# Calculated net spin moment per atom and density of states near the Fermi level of crystals that contain tin

We calculated the net spin moment per atom and density of states near the Fermi level of 9 crystals that contain tin with SCAN in VASP 6.6.1 and give the results in the table. Structural relaxation was done first, with PBEsol, and the calculations here were run on the resulting structures. The mean atomic mass is not a calculated result. It follows directly from the formula.

| crystal | structure | net moment per atom (μB) | DOS within 0.2 eV of the Fermi level (states/eV per atom) | mean atomic mass (u) |
|---|---|---|---|---|
| InCo3Au3Sn | Pmm2 | 0.67 | 0.426 | 125 |
| Mn2Pt2SnSb | R3m | 1.34 | 0.417 | 123 |
| Fe3Sn2 | R-3m | 1.37 | 0.465 | 81 |
| Mn4Sn2CN | P-3m1 | 1.16 | 0.589 | 60 |
| Mn6GeSnC2 | P4/mmm | 1.22 | 0.826 | 54 |
| MnCu2SnS4 | I-42m | 0.62 | 0.049 | 54 |
| VSn2SbO6 | Pmm2 | 0.10 | 0.161 | 51 |
| VSnS4 | Cmmm | 0.18 | 0.273 | 50 |
| NiCuSn2O6 | R3 | 0.30 | 0.426 | 46 |

Sorting by net spin moment per atom roughly sorts by mean atomic mass as well, in the same direction. Compare Fe3Sn2 and InCo3Au3Sn: the net spin moment per atom is 1.37 μB for Fe3Sn2 and 0.67 μB for InCo3Au3Sn, while the mean atomic mass is 81 u and 125 u. So here the larger net spin moment per atom goes with the lower mean atomic mass.